# Shear modulus, elastic constant C12, density and Debye temperature for a set of crystals of space group P4mm that contain ruthenium

Using PBEsol in VASP 6.6.1, we obtained the shear modulus, elastic constant C12, density and Debye temperature of 8 crystals of space group P4mm that contain ruthenium. The table shows them.

| crystal | shear modulus (GPa) | C12 (GPa) | density (g/cm³) | elastic Debye temperature (K) |
|---|---|---|---|---|
| NbAlNiRu | 66.2 | 152.89 | 8.5 | 391.3 |
| TiTaAlRu | 67.2 | 93.19 | 9.5 | 354.8 |
| TiTaCuRu | 73.9 | 142.18 | 11.2 | 351.4 |
| NbAlCoRu | 78.9 | 187.68 | 8.5 | 425.4 |
| NbAlPtRu | 89.3 | 146.72 | 11.8 | 375.5 |
| TaAlRhRu | 94.0 | 151.65 | 11.9 | 385.7 |
| TaAl3Ru2 | 109.8 | 123.58 | 9.0 | 476.8 |
| Al3NiRhRu | 112.3 | 142.58 | 7.5 | 549.7 |

A trend links the two properties. When the Debye temperature is higher, the density is usually lower. TaAlRhRu and TiTaAlRu go against this trend. The Debye temperature of TaAlRhRu is higher (385.7 K against 354.8 K). Yet its density is higher: 11.9 g/cm³ against 9.5 g/cm³. NbAlNiRu and TaAlRhRu have nearly the same Debye temperature, 391.3 K and 385.7 K. Their densities differ clearly: 8.5 g/cm³ and 11.9 g/cm³. The highest density in the table belongs to TaAlRhRu (11.9 g/cm³). The lowest density belongs to Al3NiRhRu (7.5 g/cm³).